### Survey of Debye temperature, maximum zone-centre phonon frequency without LO shift, shear modulus and mean nearest-neighbour distance across crystals of space group P2/m

Calculations with PET-OMat-S in UPET 0.3.1 provided the Debye temperature, maximum zone-centre phonon frequency without LO shift, shear modulus and mean nearest-neighbour distance of 11 crystals of space group P2/m, which are presented in the following table.

| crystal | elastic Debye temperature (K) | max. phonon at Γ, no LO shift (cm⁻¹) | shear modulus (GPa) | mean nearest-neighbour distance (Å) |
|---|---|---|---|---|
| SrYbMg4Sb4 | 219.3 | 247.8 | 20 | 2.93 |
| SrCaMg4Sb4 | 265.2 | 255.5 | 25 | 2.97 |
| Zr3HfCu2 | 285.5 | 203.3 | 44 | 2.83 |
| Ta3Nb2Ru5 | 345.1 | 230.8 | 87 | 2.67 |
| TaNb2P3 | 383.6 | 418.6 | 66 | 2.50 |
| HfNb2WN4 | 406.5 | 539.5 | 83 | 2.21 |
| NaScZn4P4 | 407.8 | 329.6 | 44 | 2.47 |
| BaCaMg4P4 | 417.7 | 331.6 | 37 | 2.70 |
| TiTa3O8 | 507.3 | 686.0 | 102 | 2.01 |
| Zr7HfN8 | 581.5 | 498.1 | 129 | 2.28 |
| Zr6CN5 | 632.4 | 577.5 | 138 | 2.29 |

The data suggest an inverse tendency: where the mean nearest-neighbour distance is larger, the shear modulus is usually lower. One departure from the trend concerns Ta3Nb2Ru5 and NaScZn4P4. With 2.67 Å against 2.47 Å, Ta3Nb2Ru5 has the larger mean nearest-neighbour distance, but its shear modulus (87 GPa) is higher than that of NaScZn4P4 (44 GPa). Zr6CN5 and HfNb2WN4 likewise do not follow the tendency. Zr6CN5 shows the larger mean nearest-neighbour distance, 2.29 Å compared with 2.21 Å for HfNb2WN4, but its shear modulus, 138 GPa, is higher than the 83 GPa of HfNb2WN4.